## Calculated band gaps of crystals that contain lead

The table below lists the band gaps of 7 crystals that contain lead, calculated with r2SCAN+rVV10 in VASP. These values refer to structures relaxed beforehand with r2SCAN+D3(BJ). Unlike the other columns, the mean atomic mass is taken from the formula rather than from any calculation.

| crystal | structure | mean atomic mass (u) | band gap (eV) |
|---|---|---|---|
| SrPbBr4 | P4/nmm | 102 | 2.941 |
| PbI2 | P3m1 | 154 | 2.605 |
| PbI2 | CdI2 type | 154 | 2.602 |
| PbF4 | I4/mmm | 57 | 2.538 |
| SiPbAs2 | R3m | 96 | 0.168 |
| AlPbTe3 | P-31m | 123 | 0.000 |
| PtPb2 | P31m | 203 | 0.000 |

In this set of crystals, the mean atomic mass and the band gap do not appear to be related in any clear way.